Table of substitution energy, change in volume per atom and distance to the site's neighbours for aluminium-doped crystals

For 16 aluminium-doped crystals, the table gives the substitution energy, change in volume per atom and distance to the site's neighbours as calculated with SevenNet-0. The calculations were run in SevenNet.

```json
[
  {"crystal": "Si2SnC3", "crystal structure": "P3m1", "defect": "Al-doped, cell of 24 atoms", "substitution energy (eV)": -1.8, "change in volume (%)": -2.770, "mean distance to neighbours (Å)": 2.0034},
  {"crystal": "MgCdS2", "crystal structure": "R-3m", "defect": "Al-doped, cell of 28 atoms", "substitution energy (eV)": -0.7, "change in volume (%)": -1.188, "mean distance to neighbours (Å)": 2.4980},
  {"crystal": "Si2Sn", "crystal structure": "I-4m2", "defect": "Al-doped, cell of 30 atoms", "substitution energy (eV)": -0.3, "change in volume (%)": -1.135, "mean distance to neighbours (Å)": 2.4691},
  {"crystal": "Ti", "crystal structure": "hcp", "defect": "Al-doped, cell of 36 atoms", "substitution energy (eV)": -1.4, "change in volume (%)": -0.579, "mean distance to neighbours (Å)": 2.8847},
  {"crystal": "Ga2SeS2", "crystal structure": "I4_1md", "defect": "Al-doped, cell of 30 atoms", "substitution energy (eV)": -0.9, "change in volume (%)": -0.233, "mean distance to neighbours (Å)": 2.3202},
  {"crystal": "Mg2Ga3Ru", "crystal structure": "R-3m", "defect": "Al-doped, cell of 24 atoms", "substitution energy (eV)": -0.1, "change in volume (%)": 0.076, "mean distance to neighbours (Å)": 2.8397},
  {"crystal": "Re3MoTe4S4", "crystal structure": "R3m", "defect": "Al-doped, cell of 48 atoms", "substitution energy (eV)": 0.7, "change in volume (%)": 0.269, "mean distance to neighbours (Å)": 2.3316},
  {"crystal": "Si7Ge", "crystal structure": "R3m", "defect": "Al-doped, cell of 32 atoms", "substitution energy (eV)": 0.3, "change in volume (%)": 0.372, "mean distance to neighbours (Å)": 2.4419},
  {"crystal": "Si3Sn", "crystal structure": "Cm", "defect": "Al-doped, cell of 24 atoms", "substitution energy (eV)": -0.1, "change in volume (%)": 0.635, "mean distance to neighbours (Å)": 2.5587},
  {"crystal": "SiGe", "crystal structure": "Cm", "defect": "Al-doped, cell of 36 atoms", "substitution energy (eV)": 0.1, "change in volume (%)": 0.643, "mean distance to neighbours (Å)": 2.4653},
  {"crystal": "SiC5", "crystal structure": "P3m1", "defect": "Al-doped, +0.75% biaxial strain in the (0001) plane, cell of 54 atoms", "substitution energy (eV)": 1.2, "change in volume (%)": 0.875, "mean distance to neighbours (Å)": 1.9815},
  {"crystal": "YRu2Si2", "crystal structure": "I4/mmm", "defect": "Al-doped, cell of 25 atoms", "substitution energy (eV)": 0.9, "change in volume (%)": 0.912, "mean distance to neighbours (Å)": 2.4928},
  {"crystal": "ZrCo2", "crystal structure": "cubic Laves", "defect": "Al-doped, cell of 24 atoms", "substitution energy (eV)": -0.7, "change in volume (%)": 1.156, "mean distance to neighbours (Å)": 2.4405},
  {"crystal": "Hf4Co7Ge6", "crystal structure": "Im-3m", "defect": "Al-doped, cell of 34 atoms", "substitution energy (eV)": 0.0, "change in volume (%)": 1.456, "mean distance to neighbours (Å)": 2.5474},
  {"crystal": "CoWSi4", "crystal structure": "P4/mmm", "defect": "Al-doped, cell of 24 atoms", "substitution energy (eV)": 1.8, "change in volume (%)": 3.161, "mean distance to neighbours (Å)": 2.4720},
  {"crystal": "NiSi2", "crystal structure": "I4/mmm", "defect": "Al-doped, −0.75% biaxial strain in the (001) plane, cell of 24 atoms", "substitution energy (eV)": 2.2, "change in volume (%)": 3.238, "mean distance to neighbours (Å)": 2.5118}
]
```

The highest substitution energy in the table belongs to Al-doped NiSi2 (2.2 eV), and the lowest to Al-doped Si2SnC3 (−1.8 eV). In this table, a higher substitution energy mostly goes along with a larger change in volume per atom. This does not hold for Al-doped Re3MoTe4S4 and Al-doped ZrCo2. Although Al-doped Re3MoTe4S4 has the higher substitution energy of the two (0.7 eV against −0.7 eV), its change in volume per atom is smaller, at 0.269 % against 1.156 %.

The energies listed are those of neutral defects, with atoms added or removed by exchange with the pure elements.